A table of density, Young's modulus and maximum zone-centre phonon frequency without LO shift for crystals that contain iron

For 9 crystals that contain iron, the density, Young's modulus and maximum zone-centre phonon frequency without LO shift were calculated with PET-OMat-S using UPET, and the results are given below. The mean atomic mass in the table is not a calculated result but follows directly from the formula.

```json
[
  {"crystal": "ScFe3B2 (P6/mmm)", "density (g/cm³)": 6.12, "Young's modulus (GPa)": 202, "max. phonon at Γ, no LO shift (cm⁻¹)": 648.65, "mean atomic mass (u)": 39.0},
  {"crystal": "CrFeNi2P2 (P-62m)", "density (g/cm³)": 7.07, "Young's modulus (GPa)": 200, "max. phonon at Γ, no LO shift (cm⁻¹)": 429.85, "mean atomic mass (u)": 47.9},
  {"crystal": "Mn2Fe5Co3 (P4/mmm)", "density (g/cm³)": 8.28, "Young's modulus (GPa)": 212, "max. phonon at Γ, no LO shift (cm⁻¹)": 280.72, "mean atomic mass (u)": 56.6},
  {"crystal": "V2FeRu (P4/mmm)", "density (g/cm³)": 8.38, "Young's modulus (GPa)": 210, "max. phonon at Γ, no LO shift (cm⁻¹)": 305.84, "mean atomic mass (u)": 64.7},
  {"crystal": "Fe7Co (Pmmm)", "density (g/cm³)": 8.79, "Young's modulus (GPa)": 137, "max. phonon at Γ, no LO shift (cm⁻¹)": 256.43, "mean atomic mass (u)": 56.2},
  {"crystal": "Fe3Pd (P-3m1)", "density (g/cm³)": 9.50, "Young's modulus (GPa)": 214, "max. phonon at Γ, no LO shift (cm⁻¹)": 271.26, "mean atomic mass (u)": 68.5},
  {"crystal": "FeNiPdRh (Pmmm)", "density (g/cm³)": 10.16, "Young's modulus (GPa)": 213, "max. phonon at Γ, no LO shift (cm⁻¹)": 230.84, "mean atomic mass (u)": 81.0},
  {"crystal": "Fe2Ni5Pt (P4/mmm)", "density (g/cm³)": 10.63, "Young's modulus (GPa)": 225, "max. phonon at Γ, no LO shift (cm⁻¹)": 266.71, "mean atomic mass (u)": 75.0},
  {"crystal": "Fe3CoNi5Pt3 (Pmmm)", "density (g/cm³)": 12.67, "Young's modulus (GPa)": 270, "max. phonon at Γ, no LO shift (cm⁻¹)": 272.42, "mean atomic mass (u)": 92.1}
]
```

Crystals with a higher density mostly have a lower maximum zone-centre phonon frequency without LO shift. Fe3CoNi5Pt3 and Fe7Co break the pattern. The density is 12.67 g/cm³ for Fe3CoNi5Pt3 and 8.79 g/cm³ for Fe7Co, yet the maximum zone-centre phonon frequency without LO shift of Fe3CoNi5Pt3, 272.42 cm⁻¹, is higher than the 256.43 cm⁻¹ of Fe7Co. ScFe3B2 has the highest maximum zone-centre phonon frequency without LO shift in the table, 648.65 cm⁻¹, and FeNiPdRh has the lowest, 230.84 cm⁻¹.